### Calculated values of formation energy and band gap across crystals of space group I-43m

Below we give the formation energy and band gap for 9 crystals of space group I-43m, as calculated with PBEsol in GPAW 26.7.0. The mean atomic mass column reflects the composition only and is not a result of the calculations.

| crystal | formation energy (eV/atom) | band gap (eV) | mean atomic mass (u) |
|---|---|---|---|
| Na3PS4 | -0.9102 | 2.123 | 28.52 |
| VTl3S4 | -0.5772 | 1.807 | 99.04 |
| Na3PSe4 | -0.7436 | 0.974 | 51.98 |
| Na3SbSe4 | -0.7080 | 0.879 | 63.33 |
| Na3AsSe4 | -0.6774 | 0.379 | 57.47 |
| Li11Co2 | 0.2471 | 0.000 | 14.94 |
| Zn11Co2 | -0.1033 | 0.000 | 64.39 |
| Mg11Co2 | 0.0640 | 0.000 | 29.63 |
| Na3BiSe4 | -0.6166 | 0.000 | 74.23 |

The band gap and the formation energy run in opposite directions: where the band gap is larger, the formation energy is usually lower. Compared with Na3SbSe4, VTl3S4 has a larger band gap (1.807 eV against 0.879 eV), yet a higher formation energy (-0.5772 eV/atom against -0.7080 eV/atom), contrary to the trend. The table spans formation energy values between -0.9102 eV/atom, for Na3PS4, and 0.2471 eV/atom, for Li11Co2. In the series Na3PSe4 -0.7436 eV/atom, Na3AsSe4 -0.6774 eV/atom, Na3SbSe4 -0.7080 eV/atom, Na3BiSe4 -0.6166 eV/atom, one element moves down its group of the periodic table, and the formation energy changes direction along the way.